# Films that contain titanium, calculated surface energy and density of states near the Fermi level

This table holds calculated surface energy and density of states near the Fermi level for 15 films that contain titanium. The calculations used PBE and were run in Quantum ESPRESSO 7.5.

```
crystal	crystal structure	film	surface energy (J/m²)	DOS within 0.2 eV of the Fermi level (states/eV per atom)
HfTiCN(110)	P4/mmm	8.9 Å	1.43	0.23
Ti2CrN3(110)	I4/mmm	8.4 Å	1.07	0.27
LiTiO2(110)	P4/mmm	10.5 Å	0.71	0.28
TiNbCN(11-20)	R3m	9.3 Å	2.73	0.37
Ti4NbN5(100)	I4/m	10.2 Å	1.70	0.43
TiNbSi4(110)	F222	8.3 Å	2.35	0.47
TiWC2(10-10)	R-3m	5.3 Å	3.13	0.47
Hf2TiN3(110)	I4/mmm	4.5 Å	1.43	0.50
TiMoN2(11-20)	P-6m2	8.6 Å	2.54	0.54
ZrTiN2(110)	P4/mmm	4.5 Å	1.30	0.57
TiNbB2(100)	Pmn2_1	6.2 Å	3.26	0.59
Ti2NbN3(010)	Immm	4.3 Å	1.25	0.60
Ti2SiGe3(100)	C2	4.3 Å	1.17	0.79
TiS(11-20)	WC type	9.8 Å	1.66	0.82
ZrTiN(100)	Pmn2_1	6.4 Å	2.22	1.03
```

TiNbB2(100) has the highest surface energy in the table, at 3.26 J/m². LiTiO2(110) has the lowest, at 0.71 J/m². In this table the surface energy and the density of states near the Fermi level show no clear relation. Splitting the table, the 3 crystals that contain carbon average 2.43 J/m² in surface energy. The others average 1.72 J/m².